**Computed formation energy and mean nearest-neighbour distance, crystals that contain aluminium**

For each of 12 crystals that contain aluminium, the file records the formation energy and mean nearest-neighbour distance as calculated with PET-OMat-S using UPET. The calculations say nothing about whether all of these crystals can be made. Some have only ever been proposed in theory.

<table>
<tr><th>crystal</th><th>formation energy (eV/atom)</th><th>mean nearest-neighbour distance (Å)</th></tr>
<tr><td>ScAl (CsCl type)</td><td>−0.45</td><td>2.93</td></tr>
<tr><td>Ta4Al8Cu3Pt (Immm)</td><td>−0.09</td><td>2.71</td></tr>
<tr><td>AlW2 (Fmmm)</td><td>0.01</td><td>2.70</td></tr>
<tr><td>AlCu2Ag (R3m)</td><td>−0.08</td><td>2.56</td></tr>
<tr><td>Al3Sb3As5P (P3m1)</td><td>−0.05</td><td>2.54</td></tr>
<tr><td>AlCo2Ni (C2/m)</td><td>−0.21</td><td>2.46</td></tr>
<tr><td>AlGa4P5 (Imm2)</td><td>−0.46</td><td>2.38</td></tr>
<tr><td>AlGaCu2S4 (I-4)</td><td>−0.70</td><td>2.29</td></tr>
<tr><td>Ti3V3Al2C4 (P3m1)</td><td>−0.68</td><td>2.19</td></tr>
<tr><td>YScAlN3 (Cmmm)</td><td>−1.43</td><td>2.10</td></tr>
<tr><td>InAlN2 (P-6m2)</td><td>−0.33</td><td>2.07</td></tr>
<tr><td>Al2Ga3N5 (R3m)</td><td>−0.88</td><td>1.93</td></tr>
</table>

AlW2 has the highest formation energy of all entries, at 0.01 eV/atom. At the other end is YScAlN3, with −1.43 eV/atom. In most cases, the entries with a higher formation energy are also those with a larger mean nearest-neighbour distance. The trend does not hold for Al3Sb3As5P and ScAl. Although Al3Sb3As5P has the higher formation energy of the two (−0.05 eV/atom versus −0.45 eV/atom), its mean nearest-neighbour distance of 2.54 Å is smaller than that of ScAl (2.93 Å). The 3 crystals that contain nitrogen have a mean formation energy of −0.88 eV/atom. For the remaining entries the mean is −0.30 eV/atom.